Substitution energy and distance to the site's neighbours of point defects in crystals that contain phosphorus

What follows is a table of 9 point defects in crystals that contain phosphorus with their substitution energy and distance to the site's neighbours. None of the values is measured. All were calculated at the LDA level using CP2K.

| crystal | crystal structure | defect | substitution energy (eV) | mean distance to neighbours (Å) |
|---|---|---|---|---|
| In2PTe | R-3m | Se-doped, cell of 28 atoms | -0.9 | 2.8787 |
| Al3BAs2P2 | P3m1 | Si-doped, cell of 32 atoms | -0.7 | 2.2520 |
| GaIn5As5P | P3m1 | S-doped, cell of 36 atoms | -0.5 | 2.6103 |
| CdGeP2 | I-42d | Ti-doped, cell of 32 atoms | 0.0 | 2.4056 |
| AlGaPN | Pmm2 | Zn-doped, cell of 32 atoms | 0.6 | 2.1899 |
| In3SbAsP | Pm | Si-doped, cell of 24 atoms | 1.2 | 2.5346 |
| Al4Sb2AsP | R3m | Ge-doped, cell of 32 atoms | 1.5 | 2.4372 |
| Ga3P2N | P3m1 | C-doped, cell of 24 atoms | 2.2 | 2.0492 |
| In3AsPN | P3m1 | C-doped, cell of 24 atoms | 2.6 | 2.1612 |

There is an inverse tendency here: a higher substitution energy usually comes with a smaller distance to the site's neighbours. One exception is Si-doped In3SbAsP compared with Si-doped Al3BAs2P2. Although the substitution energy of Si-doped In3SbAsP is higher, at 1.2 eV against -0.7 eV, its distance to the site's neighbours of 2.5346 Å is larger than the 2.2520 Å of Si-doped Al3BAs2P2.